This table lists 11 crystals that contain nickel. For each one it gives the transverse speed of sound, Poisson's ratio and density. All values were calculated with EAM in LAMMPS.

| crystal | transverse speed of sound (km/s) | Poisson's ratio | density (g/cm³) |
|---|---|---|---|
| Al8CoNi3 (Pm-3m) | 2.84 | 0.356 | 4.18 |
| FeNi6Pt (Pmm2) | 2.40 | 0.338 | 11.26 |
| Co2Ni2Pd3Pt (Amm2) | 2.21 | 0.357 | 11.97 |
| Co2NiPt (R3m) | 2.12 | 0.358 | 12.86 |
| CoNiPdPt (P4mm) | 2.11 | 0.360 | 13.49 |
| Fe4CoNi4Pt (Pm) | 2.26 | 0.349 | 10.38 |
| CoNi2Pt3 (P4/mmm) | 1.90 | 0.376 | 16.60 |
| CoNiPt2 (Cmmm) | 1.92 | 0.375 | 16.53 |
| Co2NiCu (Imm2) | 2.76 | 0.321 | 8.85 |
| CoNiPd2 (Cm) | 2.23 | 0.364 | 10.44 |
| NiPd (Fd-3m) | 2.17 | 0.358 | 10.38 |

The transverse speed of sound runs from 1.90 km/s for CoNi2Pt3 up to 2.84 km/s for Al8CoNi3. The density and the transverse speed of sound mostly pull in opposite directions. The crystals with the higher density tend to have the lower transverse speed of sound.

But look at FeNi6Pt and NiPd. FeNi6Pt has the higher density, 11.26 g/cm³ against 10.38 g/cm³. Yet its transverse speed of sound is higher: 2.40 km/s against 2.17 km/s. Mean transverse speed of sound: 2.13 km/s for the 7 crystals that contain platinum, 2.50 km/s for the others.

Keep this in mind: some of these crystals exist only on paper. Calculations of this kind do not show which ones can be made.